Below are the shear modulus, elastic constant C12, mean nearest-neighbour distance and density of 12 crystals that contain platinum. None of these values is measured: each was calculated with PET-MAD-S 1.6, using UPET 0.3.1.

```json
[
  {"crystal": "PtSn3S8", "structure": "R-3m", "shear modulus (GPa)": 29, "C12 (GPa)": 26.01, "mean nearest-neighbour distance (Å)": 2.4795, "density (g/cm³)": 4.86},
  {"crystal": "Al2Pt", "structure": "antifluorite", "shear modulus (GPa)": 33, "C12 (GPa)": 104.57, "mean nearest-neighbour distance (Å)": 2.5609, "density (g/cm³)": 8.00},
  {"crystal": "Rb2PtCl6", "structure": "Fm-3m", "shear modulus (GPa)": 8, "C12 (GPa)": 9.89, "mean nearest-neighbour distance (Å)": 2.6049, "density (g/cm³)": 3.84},
  {"crystal": "PdPtTe2", "structure": "R3m", "shear modulus (GPa)": 20, "C12 (GPa)": 71.51, "mean nearest-neighbour distance (Å)": 2.6148, "density (g/cm³)": 9.78},
  {"crystal": "HfPtGe", "structure": "half-Heusler", "shear modulus (GPa)": 55, "C12 (GPa)": 130.75, "mean nearest-neighbour distance (Å)": 2.6507, "density (g/cm³)": 12.92},
  {"crystal": "TiAl2Pt", "structure": "P3m1", "shear modulus (GPa)": 55, "C12 (GPa)": 92.77, "mean nearest-neighbour distance (Å)": 2.6753, "density (g/cm³)": 7.89},
  {"crystal": "NbPtIrRu", "structure": "P4mm", "shear modulus (GPa)": 86, "C12 (GPa)": 98.95, "mean nearest-neighbour distance (Å)": 2.6953, "density (g/cm³)": 15.85},
  {"crystal": "SrZrPt2Bi2", "structure": "R3m", "shear modulus (GPa)": 31, "C12 (GPa)": 58.82, "mean nearest-neighbour distance (Å)": 2.7974, "density (g/cm³)": 10.46},
  {"crystal": "BaSrHf2Pt4Bi4", "structure": "R3m", "shear modulus (GPa)": 30, "C12 (GPa)": 57.81, "mean nearest-neighbour distance (Å)": 2.8003, "density (g/cm³)": 11.28},
  {"crystal": "LiIn2Pt", "structure": "Heusler", "shear modulus (GPa)": 33, "C12 (GPa)": 78.86, "mean nearest-neighbour distance (Å)": 2.8323, "density (g/cm³)": 10.25},
  {"crystal": "Sr2ZnPt", "structure": "R3m", "shear modulus (GPa)": 15, "C12 (GPa)": 33.82, "mean nearest-neighbour distance (Å)": 2.8889, "density (g/cm³)": 5.43},
  {"crystal": "BaInPt", "structure": "P-6m2", "shear modulus (GPa)": 12, "C12 (GPa)": 79.72, "mean nearest-neighbour distance (Å)": 2.9954, "density (g/cm³)": 8.28}
]
```

If the crystals are compared in pairs, the one with the higher shear modulus usually also has the higher elastic constant C12. BaSrHf2Pt4Bi4 and BaInPt go against this tendency. The shear modulus is higher for BaSrHf2Pt4Bi4 (30 GPa) than for BaInPt (12 GPa), whereas the elastic constant C12 of BaSrHf2Pt4Bi4, 57.81 GPa, is lower than that of BaInPt, 79.72 GPa.